# Calculated work function and density of states near the Fermi level of films with (100) faces

The table below lists the work function and density of states near the Fermi level of 9 films with (100) faces, all calculated with PBEsol in PySCF 2.15.1. The atomic positions and cell shapes come from an earlier relaxation with PBE.

| crystal | crystal structure | film | work function (eV) | DOS within 0.2 eV of the Fermi level (states/eV per atom) |
|---|---|---|---|---|
| Ir3Te4Se2(100) | – | 10 Å, Se at the surface | 5.218 | 0.671 |
| WMo(100) | Cmmm | 11.1 Å | 4.134 | 0.898 |
| Ir3Te4S2(100) | – | 10 Å, S at the surface | 5.332 | 0.660 |
| W2MoSi6(100) | C2/m | 11.8 Å | 4.875 | 0.348 |
| InBi(100) | P4/nmm | 14.9 Å | 4.113 | 0.432 |
| PdPtSiGe(100) | Pmn2_1 | 3.6 Å | 4.634 | 0.583 |
| RhGe(100) | Pnma | 8.6 Å | 4.679 | 0.681 |
| Al2Cu(100) | – | 9 Å, Al at the surface | 4.128 | 0.369 |
| Al4Cu3Ir2(100) | – | 9 Å, Ir at the surface | 5.122 | 0.471 |

No crystal in the table exceeds the work function of Ir3Te4S2(100), at 5.332 eV, and none falls below that of InBi(100), at 4.113 eV. In this table, density of states near the Fermi level and work function show no clear connection. Averaged over the 3 crystals that contain iridium, the work function is 5.224 eV. Averaged over all the others, it is 4.427 eV.